# Density and mean nearest-neighbour distance for crystals that contain yttrium

I ran PET-OMat-S calculations in UPET 0.3.1 for 11 crystals that contain yttrium, and the table gives the resulting density and mean nearest-neighbour distance. For clarity, the mean atomic mass is derived from the formula and is not a calculated result.

```
crystal                   mean atomic mass (u)  density (g/cm³)  mean nearest-neighbour distance (Å)
Y2Mg3In3 (P-6m2)                         74.40             4.44                                 3.05
Y2AgAuSb4 (P-4m2)                       121.21             8.23                                 3.03
Y2NiIr (Heusler)                        107.18             9.00                                 2.95
YMg3Si2 (P6/mmm)                         36.33             2.92                                 2.81
YGaP2 (P3m1)                             55.14             3.52                                 2.48
YN (P6_3/mmc)                            51.46             4.95                                 2.32
YSc3InN5 (I4mm)                          40.86             5.41                                 2.25
Y2Sc2Ga2InN7 (Imm2)                      44.29             6.00                                 2.22
YAlO3 (cubic perovskite)                 32.78             5.32                                 2.01
YAl2InN4 (P3m1)                          39.21             4.72                                 2.00
Y4Ga3BN8 (Pm)                            42.98             4.81                                 1.92
```

The mean nearest-neighbour distance ranges from 1.92 Å for Y4Ga3BN8 to 3.05 Å for Y2Mg3In3. Crystals with a higher mean atomic mass tend to have a larger mean nearest-neighbour distance as well, although the trend is not strict. This does not hold for Y2Sc2Ga2InN7 and YMg3Si2. Although the mean atomic mass of Y2Sc2Ga2InN7 is higher (44.29 u compared with 36.33 u), its mean nearest-neighbour distance is smaller (2.22 Å compared with 2.81 Å). Y4Ga3BN8 and YAlO3 form a further exception: Y4Ga3BN8 has the higher mean atomic mass (42.98 u against 32.78 u), yet its mean nearest-neighbour distance of 1.92 Å is smaller than the 2.01 Å of YAlO3. It should be kept in mind that such calculations do not show whether every one of these crystals can be made. Some are known only as hypothetical structures.